We now look at 6 films with (10-10) faces that contain nitrogen. Their density of states near the Fermi level and work function, as given below, come from AM05 calculations carried out in SIESTA. The crystal structures used here had been relaxed beforehand with PBEsol.

```
crystal          crystal structure    film  DOS within 0.2 eV of the Fermi level (states/eV per atom)  work function (eV)
TiMoN2(10-10)                P-3m1   9.8 Å                                                       0.47                3.88
TaN(10-10)                   P-62m  12.0 Å                                                       0.34                3.88
HfTi2N3(10-10)               P-3m1   7.9 Å                                                       0.50                3.64
TiNbN2(10-10)                P-3m1   7.6 Å                                                       0.56                3.61
Zr2NbC2N(10-10)              P-3m1   5.6 Å                                                       0.58                3.38
Zr2AlN(10-10)             P6_3/mmc  14.0 Å                                                       0.58                3.18
```

There is a general tendency for the work function to be smaller in crystals whose density of states near the Fermi level is higher.